What follows are calculated band gaps for 8 crystals of four elements. I did the calculations in Quantum ESPRESSO at the BLYP level. The structures themselves come from an earlier relaxation with PBEsol. Unlike the other columns, the mean atomic mass needs no calculation. The formula determines it.

| crystal | band gap (eV) | mean atomic mass (u) |
|---|---|---|
| Li2TaCo3O8 (R-3m) | 1.143 | 35.7 |
| ScAl3In2N6 (P31m) | 2.307 | 36.6 |
| HfTi2WSi4 (Pm) | 0.000 | 71.3 |
| Cd4TeSeS2 (P3m1) | 0.000 | 90.0 |
| Sc2ZrPbO6 (P2_1/c) | 0.678 | 48.4 |
| Li2NbCo3O8 (R-3m) | 1.040 | 29.4 |
| TiNi2PtSi8 (Cmmm) | 0.000 | 48.8 |
| HfTi2CN2 (C2/m) | 0.000 | 52.4 |

Among the 3 crystals that contain titanium, the mean band gap is 0.000 eV, compared with 1.034 eV for the remaining ones. There is a loose tendency for crystals with a larger band gap to have a lower mean atomic mass. ScAl3In2N6 and Li2NbCo3O8 don't fit the trend. Although ScAl3In2N6 has the larger band gap (2.307 eV versus 1.040 eV), its mean atomic mass is higher: 36.6 u against 29.4 u.

Calculations of this kind do not tell us whether all of these crystals can actually be made, and some of them exist only on paper.